The table lists shear modulus, mean nearest-neighbour distance, elastic constant C11 and lattice parameter c for 6 crystals of space group R-3c. We compute every value with PBE, running Quantum ESPRESSO.

| crystal | shear modulus (GPa) | mean nearest-neighbour distance (Å) | C11 (GPa) | c (Å) |
|---|---|---|---|---|
| AlH3 | 42 | 1.724 | 70.9 | 11.847 |
| AlF3 | 57 | 1.826 | 102.4 | 12.640 |
| Al2O3 | 147 | 1.877 | 453.3 | 13.143 |
| GaF3 | 43 | 1.921 | 81.0 | 13.268 |
| In2O3 | 59 | 2.156 | 250.9 | 14.753 |
| AlCl3 | 31 | 2.362 | 65.3 | 16.088 |

Every crystal holds the same rank in shear modulus as in elastic constant C11. Of all these crystals, AlCl3 shows the lowest shear modulus at 31 GPa, while Al2O3 reaches 147 GPa, the highest shear modulus here.